In this table you will find 8 crystals that contain silicon. I computed their maximum zone-centre phonon frequency without LO shift, electronic permittivity, band gap and mean nearest-neighbour distance with r2SCAN+D3(BJ), running the unnamed code.

| crystal | structure | max. phonon at Γ, no LO shift (cm⁻¹) | electronic relative permittivity | band gap (eV) | mean nearest-neighbour distance (Å) |
|---|---|---|---|---|---|
| ZnCu2SiS4 | Pmn2_1 | 525.73 | 6.721 | 1.87 | 2.19 |
| Ba2SiO4 | I4/mmm | 697.50 | 3.965 | 3.36 | 2.07 |
| Cs2SiF6 | Fm-3m | 720.90 | 1.988 | 8.20 | 2.02 |
| La2MgSiO6 | R-3 | 784.55 | 4.371 | 4.43 | 1.96 |
| SnSiO4 | Cmmm | 867.37 | 3.723 | 3.11 | 1.83 |
| Si3GeO8 | C2/m | 940.32 | 3.417 | 5.00 | 1.77 |
| SiO2 | rutile | 966.97 | 3.250 | 6.64 | 1.76 |
| SiO2 | I-42d | 1120.75 | 2.184 | 6.67 | 1.61 |

Sorting the crystals by mean nearest-neighbour distance gives exactly the reverse of the order by maximum zone-centre phonon frequency without LO shift, without exception. I find the highest maximum zone-centre phonon frequency without LO shift for SiO2 (I-42d), at 1120.75 cm⁻¹, and the lowest for ZnCu2SiS4, at 525.73 cm⁻¹.